Young's modulus and maximum zone-centre phonon frequency without LO shift of crystals that contain selenium

For 8 crystals that contain selenium, Young's modulus and maximum zone-centre phonon frequency without LO shift were calculated with Stillinger-Weber using LAMMPS. The results are given below.

| crystal | Young's modulus (GPa) | max. phonon at Γ, no LO shift (cm⁻¹) |
|---|---|---|
| Zn3CdSeS3 (Cm) | 94 | 448.9 |
| Cd2HgSeS2 (Imm2) | 82 | 367.7 |
| CdHg3Se2S2 (P3m1) | 64 | 343.9 |
| Zn4TeSe3 (Cm) | 85 | 326.8 |
| Zn2CdTe2Se (Cm) | 66 | 306.2 |
| Zn5Hg2Te6Se (Imm2) | 53 | 300.3 |
| Zn2Cd3Hg3Se8 (Cmm2) | 67 | 294.9 |
| Hg5Te4Se (I-4) | 41 | 199.6 |

- Crystals with a higher maximum zone-centre phonon frequency without LO shift mostly have a higher Young's modulus as well.
- Compare CdHg3Se2S2 (maximum zone-centre phonon frequency without LO shift 343.9 cm⁻¹, Young's modulus 64 GPa) with Zn2Cd3Hg3Se8 (maximum zone-centre phonon frequency without LO shift 294.9 cm⁻¹, Young's modulus 67 GPa). Here the crystal with the higher maximum zone-centre phonon frequency without LO shift has the lower Young's modulus.
- Splitting the table into the 3 crystals that contain sulfur and the remainder gives mean maximum zone-centre phonon frequencies without LO shift of 386.8 cm⁻¹ and 285.6 cm⁻¹, respectively.